For 11 films that contain scandium, we calculated the ionisation energy and electron affinity with LDA in CP2K, and the results are collected in the table below. Prior to these calculations, all structures were relaxed with PBEsol.

```
crystal,crystal structure,film,ionisation energy (eV),electron affinity (eV)
ScP(110),rock salt,3.7 Å,4.92,4.3
ScAlO3(11-20),R3c,5.1 Å,6.77,3.3
YScN2(110),P4/mmm,7.0 Å,3.52,3.5
Sc3In2N5(110),I4/mmm,9.1 Å,4.52,3.8
ScAlCu2O4(010),C2/m,7.6 Å,4.69,2.7
ScZnInO4(11-20),R3m,8.5 Å,5.72,3.9
ScGaN2(10-10),R-3m,4.5 Å,3.34,3.3
ScIn2Cu3O6(010),C2/m,9.8 Å,4.81,4.2
ScAl2InO6(10-10),P-3m1,11.2 Å,6.07,4.3
YScO3(11-20),R3c,8.3 Å,6.28,2.8
YScAlN3(11-20),P3m1,6.4 Å,3.68,2.4
```

The 4 crystals that contain indium have a mean electron affinity of 4.0 eV, compared with 3.2 eV for the rest. For these crystals, knowing the ionisation energy gives little indication of the electron affinity.